## Maximum atomic spin moment and gap between filled and empty levels of point defects in crystals that contain sulfur

Given below are maximum atomic spin moment and gap between filled and empty levels of 11 point defects in crystals that contain sulfur, as calculated with PBE0 using VASP 6.6.1. Prior to these calculations, all structures had been relaxed with r2SCAN.

| crystal | crystal structure | defect | max. spin moment of an atom (μB) | gap between filled and empty levels (eV) |
|---|---|---|---|---|
| NaLi3S2 | Fd-3m | F interstitial, cell of 25 atoms | 0.128 | 0.0 |
| CrCuS2 | R3m | Cu vacancy, cell of 27 atoms | 3.063 | 0.0 |
| AlIn3S6 | R3 | Hg-doped, cell of 30 atoms | 0.115 | 0.0 |
| Y4MgZnS8 | F-43m | 12.5% P | 0.337 | 0.0 |
| ZnS | P6_3mc | Zr-doped, cell of 32 atoms | 1.183 | 0.9 |
| MgS | rock salt | Mg interstitial, cell of 55 atoms | 0.069 | 1.1 |
| Ga2TeS2 | I4_1md | Pb-doped, cell of 30 atoms | 0.299 | 1.4 |
| TiSn3S8 | R-3m | P-doped, cell of 24 atoms | 0.339 | 1.8 |
| CdS2 | Pa-3 | Br-doped, cell of 24 atoms | 0.456 | 1.8 |
| ZrP2S6 | P4_2/m | Pb-doped, cell of 36 atoms | 0.296 | 2.1 |
| PtS | P4_2/mmc | Fe-doped, cell of 32 atoms | 2.057 | 2.3 |

No clear relation between the maximum atomic spin moment and the gap between filled and empty levels is seen in this table. For Y4MgZnS8 with 12.5% P and P-doped TiSn3S8, the maximum atomic spin moment is nearly identical (0.337 μB, 0.339 μB), while the gap between filled and empty levels is clearly different (0.0 eV, 1.8 eV). Of all entries, the Cu vacancy in CrCuS2 has the largest maximum atomic spin moment (3.063 μB) and the Mg interstitial in MgS the smallest (0.069 μB).